Here we look at 13 crystals of space group R3m. Their bulk modulus, maximum zone-centre phonon frequency without LO shift and shear modulus, as listed below, are results of calculations with MACE-MPA-0, performed in MACE 0.3.16.

| crystal | bulk modulus (GPa) | max. phonon at Γ, no LO shift (cm⁻¹) | shear modulus (GPa) |
|---|---|---|---|
| CoNi3Pd4 | 175.83 | 259.72 | 71.6 |
| WGeC2 | 185.84 | 570.56 | 68.4 |
| Ti3Co7Mo3 | 185.75 | 290.95 | 65.9 |
| CdGeN2 | 115.80 | 737.36 | 38.6 |
| Zn6CuO7 | 126.79 | 520.30 | 35.0 |
| LuYBiSb | 56.44 | 149.25 | 32.1 |
| GaIn6P7 | 68.15 | 336.20 | 29.2 |
| Mg2Pb3SeS4 | 54.64 | 287.92 | 26.5 |
| SnPb4Te2Se3 | 41.34 | 152.36 | 20.9 |
| Cu5Se2S3 | 70.37 | 295.72 | 19.0 |
| Ca2Zn2CdO5 | 86.62 | 529.76 | 18.9 |
| Ge2Sn5C3 | 61.02 | 897.68 | 11.8 |
| NaCu3SO | 45.06 | 560.18 | 4.9 |

The bulk modulus ranges from 41.34 GPa for SnPb4Te2Se3 to 185.84 GPa for WGeC2. Broadly speaking, the bulk modulus increases with the shear modulus in this set, so that a higher shear modulus generally means a higher bulk modulus. The trend does not hold for LuYBiSb and Ca2Zn2CdO5. Although the shear modulus of LuYBiSb is higher (32.1 GPa compared with 18.9 GPa), its bulk modulus of 56.44 GPa is lower than the 86.62 GPa of Ca2Zn2CdO5. Averaged over the 3 crystals that contain selenium, the bulk modulus comes to 55.45 GPa, compared with 110.73 GPa for the others.